# Minimum direct gap and formation energy across crystals that contain selenium

Here are 12 crystals that contain selenium, each with its minimum direct gap and formation energy as calculated with MS0 in VASP.

```
crystal             minimum direct gap (eV)  formation energy (eV/atom)
Sc2AgAsSe2 (I-4m2)                     1.95                     -1.0209
Na2MgSnSe3S (Cm)                       1.74                     -0.9930
Bi2SeO2 (I4/mmm)                       1.64                     -0.9277
Na2ZnSnSe3S (Cm)                       1.14                     -0.7921
LiInCd2Se4 (I-42m)                     1.61                     -0.7879
NaInCd2Se4 (I-42m)                     1.41                     -0.7488
Al2AgAsSe2 (I-4m2)                     1.44                     -0.6428
AlSe (I4/mmm)                          1.92                     -0.6182
InCd2AgSe4 (I-42m)                     0.54                     -0.5177
InCd2CuSe4 (I-42m)                     0.19                     -0.5135
GeSnSeS (R3m)                          0.37                     -0.2324
WMoSe6 (P4/n)                          0.80                     -0.0774
```

The formation energy is highest for WMoSe6 (-0.0774 eV/atom) and lowest for Sc2AgAsSe2 (-1.0209 eV/atom). As a rule, a larger minimum direct gap comes with a lower formation energy here, with some exceptions. Compare AlSe and Na2ZnSnSe3S. The minimum direct gap is 1.92 eV for AlSe and 1.14 eV for Na2ZnSnSe3S, so AlSe has the larger minimum direct gap. Still, its formation energy of -0.6182 eV/atom is higher than the -0.7921 eV/atom of Na2ZnSnSe3S. The mean formation energy is -0.8446 eV/atom among the 3 crystals that contain sodium and -0.5932 eV/atom among the others. Sc2AgAsSe2 and AlSe are almost level in minimum direct gap, at 1.95 eV and 1.92 eV. In formation energy they are well apart, at -1.0209 eV/atom and -0.6182 eV/atom.

These calculations do not show whether all of these crystals can be made. Some of them exist only on paper.